Listed below are the effective electron mass and band gap of 8 crystals that contain mercury, as calculated in VASP with mBJ. The calculations were performed on crystal structures that had first been relaxed with PBEsol.

| crystal | structure | electron mass (mₑ) | band gap (eV) |
|---|---|---|---|
| Zn2HgSe2S | I-4m2 | 0.17 | 1.7 |
| MgZn3Hg2S6 | Cm | 0.29 | 2.1 |
| Cd2HgSe3 | I-4m2 | 0.13 | 1.2 |
| CdHg2Se3 | Imm2 | 0.07 | 0.6 |
| TiHgO3 | R-3c | 0.64 | 2.7 |
| Zn3HgSeS3 | P3m1 | 0.25 | 2.1 |
| GaInHgTe4 | Ama2 | 0.19 | 0.4 |
| CdHg2S3 | Imm2 | 0.15 | 1.2 |

Crystals with a larger effective electron mass tend to have a larger band gap as well, although the relation is not strict. GaInHgTe4 departs from this tendency: its effective electron mass is larger than that of Cd2HgSe3 (0.19 mₑ against 0.13 mₑ), yet its band gap is smaller (0.4 eV against 1.2 eV). The largest effective electron mass in the table belongs to TiHgO3, at 0.64 mₑ, while the smallest is that of CdHg2Se3, at 0.07 mₑ.